## Summary of minimum direct gaps in crystals of space group Pmm2

The table lists minimum direct gaps for 13 crystals of space group Pmm2, calculated with LDA in VASP. Structures were relaxed beforehand with PBE. Unlike the other columns, the mean atomic mass follows from the formula alone.

| crystal | minimum direct gap (eV) | mean atomic mass (u) |
|---|---|---|
| NbPb2BiO6 | 1.8 | 81 |
| LaNbPb2O6 | 2.0 | 74 |
| TiSnPb2O6 | 1.8 | 68 |
| NbAlPb2O6 | 1.8 | 63 |
| Ba2TiSnO6 | 2.2 | 54 |
| BaZr2SnO6 | 3.0 | 53 |
| Ba2ZrTiO6 | 2.6 | 51 |
| ZrWO5 | 1.8 | 51 |
| SrZr2SnO6 | 3.1 | 48 |
| Sr2TiSnO6 | 2.9 | 44 |
| Sr2ZrTiO6 | 2.8 | 41 |
| Ca2ZrTiO6 | 3.1 | 32 |
| LiTi2AlO6 | 3.1 | 23 |

A larger minimum direct gap mostly goes with a lower mean atomic mass. This does not hold for LaNbPb2O6 and ZrWO5. Although LaNbPb2O6 has the larger minimum direct gap (2.0 eV against 1.8 eV), its mean atomic mass of 74 u is higher than the 51 u of ZrWO5. The series Ca2ZrTiO6 3.1 eV, Sr2ZrTiO6 2.8 eV, Ba2ZrTiO6 2.6 eV shows a minimum direct gap that falls at every step down the group.